The table below lists the change in volume per atom, maximum atomic spin moment and gap between filled and empty levels of 8 point defects in crystals that contain chromium, all calculated with PBE in the unnamed plane-wave code.

| crystal | crystal structure | defect | change in volume (%) | max. spin moment of an atom (μB) | gap between filled and empty levels (eV) |
|---|---|---|---|---|---|
| CrAgSe2 | R3m | Pb-doped, +1% biaxial strain in the (0001) plane, cell of 28 atoms | 3.1 | 3.0 | 0.00 |
| ZnCr2O4 | I4_1/amd | P-doped, cell of 28 atoms | 3.6 | 2.4 | 0.06 |
| KCrP2S7 | C2 | 14.3% As | 1.6 | 2.4 | 0.74 |
| LiCrO2 | C2/m | N-doped, cell of 32 atoms | −0.1 | 2.3 | 0.15 |
| VCr2AlO6 | R3 | Sn-doped, cell of 40 atoms | 3.1 | 2.5 | 0.00 |
| ZnCr2S4 | spinel | Sb-doped, cell of 28 atoms | 2.0 | 2.7 | 0.00 |
| Cr4AlCuS8 | F-43m | Sn-doped, cell of 28 atoms | 2.4 | 2.7 | 0.00 |
| NaLiCr2O4 | P-1 | Pb-doped, cell of 32 atoms | 7.1 | 2.4 | 0.28 |

The maximum atomic spin moment tends to run against the gap between filled and empty levels. Crystals whose gap between filled and empty levels is larger mostly show a smaller maximum atomic spin moment, though not in every case. Exceptions exist, and KCrP2S7 with 14.3% As and N-doped LiCrO2 provide one. Although KCrP2S7 with 14.3% As has the larger gap between filled and empty levels of the two, 0.74 eV against 0.15 eV, its maximum atomic spin moment of 2.4 μB is larger than that of N-doped LiCrO2, 2.3 μB.